The table lists gap between filled and empty levels and maximum atomic spin moment for 6 point defects in crystals that contain phosphorus, calculated with HSEsol in the unnamed code. Structures were relaxed beforehand with PBE.

| crystal | crystal structure | defect | gap between filled and empty levels (eV) | max. spin moment of an atom (μB) |
|---|---|---|---|---|
| SrFe2P4O14 | P-1 | Mn-doped, cell of 42 atoms | 3.4 | 4.070 |
| In2PO5 | P-1 | N-doped, cell of 32 atoms | 1.2 | 0.072 |
| RuP2 | Pnnm | Mn-doped, cell of 24 atoms | 0.7 | 1.388 |
| In4AsPO10 | P1 | In vacancy (site 4 of 4), cell of 31 atoms | 0.7 | 0.088 |
| Ga4As3P | R3m | Fe-doped, −0.5% biaxial strain in the (0001) plane, cell of 32 atoms | 0.5 | 3.680 |
| ZnSnP2 | P-4m2 | Sn vacancy, cell of 31 atoms | 0.0 | 0.238 |

The table shows no clear relation between gap between filled and empty levels and maximum atomic spin moment. The 3 crystals that contain oxygen have a mean gap between filled and empty levels of 1.8 eV, the others one of 0.4 eV.